# Table: volume per atom, formation energy and net spin moment per atom outside the frozen 4f shells, crystals that contain antimony

For each of 8 crystals that contain antimony, the volume per atom, formation energy and net spin moment per atom outside the frozen 4f shells were calculated with PBE, using VASP 6.6.1, and are entered in the table.

| crystal | structure | volume per atom (Å³) | formation energy (eV/atom) | net moment per atom, without frozen 4f (μB) |
|---|---|---|---|---|
| DyNiCuSb2 | P4/nmm | 20.19 | −0.46 | 0.00 |
| PrMnSb | Pnma | 24.24 | −0.49 | 1.02 |
| Tm5Ni2Sb | I4/mcm | 23.31 | −0.56 | 0.00 |
| Er3Ni3Sb4 | I-43d | 21.00 | −0.79 | 0.00 |
| Pr5Cr2Sb | I4/mcm | 29.22 | −0.04 | 0.69 |
| TmCr4Sb2 | P4_2nm | 17.49 | 0.00 | 0.00 |
| SmCrSb3 | Pbcm | 24.67 | −0.45 | 0.47 |
| Ho2Fe3Sb4 | I4/mmm | 20.99 | −0.31 | 0.07 |

In crystals whose volume per atom is larger, the net spin moment per atom outside the frozen 4f shells is mostly larger. Against the trend, Tm5Ni2Sb has a net spin moment per atom outside the frozen 4f shells of 0.00 μB, smaller than the 0.07 μB of Ho2Fe3Sb4, even though its volume per atom of 23.31 Å³ is larger than the 20.99 Å³ of Ho2Fe3Sb4. Similar volume per atom, different net spin moment per atom outside the frozen 4f shells: PrMnSb has 24.24 Å³ and 1.02 μB, SmCrSb3 has 24.67 Å³ and 0.47 μB.